Below are the electron affinity and ionisation energy of 11 films that contain aluminium, all calculated in GPAW 26.7.0 at the RPBE level. The crystal structures were relaxed beforehand with PBEsol.

| crystal | crystal structure | film | electron affinity (eV) | ionisation energy (eV) |
|---|---|---|---|---|
| NaAlSi(100) | P4/nmm | 8.2 Å | 3.115 | 3.224 |
| InAlN2(110) | P4/mmm | 8.8 Å | 3.045 | 3.610 |
| AlFeF5(100) | Immm | 9.0 Å | 3.719 | 3.776 |
| AlN(11-20) | P6_3/mmc | 13.2 Å | 2.347 | 4.443 |
| AlGa2AsP2(11-20) | P3m1 | 9.8 Å | 4.221 | 5.151 |
| Al5Ga3B2N10(11-20) | – | 8 Å, B at the surface | 2.892 | 5.165 |
| AlGa3As2P2(010) | Cm | 3.9 Å | 3.411 | 5.294 |
| Al2O3(0001) | R-3c | 4.3 Å | 2.005 | 5.352 |
| ScAlIn2N4(11-20) | – | 7 Å, Al at the surface | 3.932 | 5.426 |
| AlAs(11-20) | wurtzite | 4.0 Å | 3.387 | 5.456 |
| GaAlN2(11-20) | – | 8 Å, Ga at the surface | 3.355 | 5.583 |

The largest electron affinity belongs to AlGa2AsP2(11-20) (4.221 eV), the smallest to Al2O3(0001) (2.005 eV). These data show no clear trend of electron affinity with ionisation energy. Mean electron affinity: 3.673 eV for the 3 crystals that contain arsenic, 3.051 eV for the rest. AlGa3As2P2(010) and Al2O3(0001) have nearly the same ionisation energy (5.294 eV, 5.352 eV) but clearly different electron affinities (3.411 eV, 2.005 eV).